Below are the mean nearest-neighbour distance and density of 13 crystals that contain antimony. They were calculated with SevenNet-0. The program was SevenNet. The formula of each crystal gives its mean atomic mass. No calculation is involved in that value.

```
crystal         structure  mean nearest-neighbour distance (Å)  density (g/cm³)  mean atomic mass (u)
TaSbO4F2            I-42m                               1.9453              5.6                    51
TaSn2SbO6            I4/m                               2.1498              7.2                    64
Ba2BiSbO6           Fm-3m                               2.2589              7.1                    70
Ga3SbP2              P3m1                               2.4090              4.7                    65
Ga2InSb2P            Imm2                               2.5898              5.1                    88
Al3GaSb4            P-43m                               2.6966              4.4                    80
La4Sb2BrClF4         Pmm2                               2.7104              6.0                    83
Hf2Ta3MnSb2            Pm                               2.7200             13.2                   150
NaLi2Lu3Rh3Sb3       Imm2                               2.8333              9.3                   103
GaIn6Sb7              R3m                               2.8337              5.4                   115
Mg3Sb2              Pn-3m                               2.8730              3.6                    63
AuSb2            fluorite                               2.9795              9.0                   147
Ba4Sb3              I-43d                               3.4960              5.1                   131
```

The mean nearest-neighbour distance ranges from 1.9453 Å for TaSbO4F2 to 3.4960 Å for Ba4Sb3. Where the mean atomic mass is higher, the mean nearest-neighbour distance is usually larger too.

Ga2InSb2P and Mg3Sb2 go against this tendency. The mean atomic mass of Ga2InSb2P is higher, at 88 u against 63 u. Yet its mean nearest-neighbour distance is smaller, at 2.5898 Å against 2.8730 Å. TaSn2SbO6 has a mean atomic mass of 64 u, close to the 63 u of Mg3Sb2. Its mean nearest-neighbour distance of 2.1498 Å is clearly apart from the 2.8730 Å of Mg3Sb2.